**Calculated distance to the site's neighbours and change in volume per atom for point defects in crystals that contain gallium**

The table lists distance to the site's neighbours and change in volume per atom for 10 point defects in crystals that contain gallium. All values were calculated with PBE in VASP.

| crystal | crystal structure | defect | mean distance to neighbours (Å) | change in volume (%) |
|---|---|---|---|---|
| GaInP2 | R3m | 14.3% Pb, +1.5% biaxial strain in the (0001) plane | 2.7420 | 1.13 |
| AlGaIn2Sb4 | P-42m | 12.5% Mg | 2.7975 | -0.69 |
| Al2GaInP4 | Pm | Sn-doped, cell of 32 atoms | 2.5578 | 0.40 |
| GaAlP2 | P-4m2 | B-doped, cell of 24 atoms | 2.0615 | -4.35 |
| AlGaNi2 | P4/mmm | 25% Si | 2.3971 | -1.16 |
| AlGa2In2P5 | R3m | 5% Si | 2.5051 | 0.27 |
| AlGaSbP | P3m1 | Ge-doped, cell of 36 atoms | 2.5857 | 0.46 |
| Ga2SbAs | P-4m2 | Pb-doped, cell of 32 atoms | 2.8550 | 2.75 |
| GaAlN2 | Cm | B-doped, cell of 32 atoms | 1.6930 | -3.55 |
| Ga2PN | P3m1 | 11.1% S, −2% biaxial strain in the (0001) plane | 2.4175 | 1.01 |

Of all the crystals here, Pb-doped Ga2SbAs has the largest change in volume per atom. Its value is 2.75 %. The smallest change in volume per atom is that of B-doped GaAlP2, -4.35 %. There is a tendency here. Crystals with a larger distance to the site's neighbours mostly show a larger change in volume per atom too. AlGaIn2Sb4 with 12.5% Mg goes against this. Its distance to the site's neighbours is larger than that of Ga2PN with 11.1% S, 2.7975 Å against 2.4175 Å. Yet its change in volume per atom is smaller: -0.69 % against 1.01 %. Group the crystals by whether they contain aluminium. There are 7 that do, with a mean change in volume per atom of -1.23 %. The others have a mean of 1.63 %.